## Crystals of space group Pmm2: Fermi velocity, lattice parameter c and formation energy

Below are 6 crystals of space group Pmm2 with their Fermi velocity, lattice parameter c and formation energy. Each value was computed in VASP 6.6.1 at the MS2 level.

| crystal | mean Fermi velocity (×10⁵ m/s) | c (Å) | formation energy (eV/atom) |
|---|---|---|---|
| TaSiC2 | 4.03 | 6.18 | 0.518 |
| GaInSbN | 7.74 | 5.93 | 0.095 |
| Ni2SiGe | 6.14 | 4.75 | -0.281 |
| Hf2TeN | 3.82 | 6.39 | -0.782 |
| Hf2SeN | 3.78 | 5.99 | -1.179 |
| Hf2SN | 3.75 | 5.75 | -1.423 |

A higher formation energy usually goes with a higher Fermi velocity in this table. Compare TaSiC2 and GaInSbN. TaSiC2 has the higher formation energy, 0.518 eV/atom against 0.095 eV/atom. Its Fermi velocity, 4.03 ×10⁵ m/s, is still lower than the 7.74 ×10⁵ m/s of GaInSbN. Hf2SN 3.75 ×10⁵ m/s, Hf2SeN 3.78 ×10⁵ m/s, Hf2TeN 3.82 ×10⁵ m/s. Here one element moves down its group, and the Fermi velocity rises each time.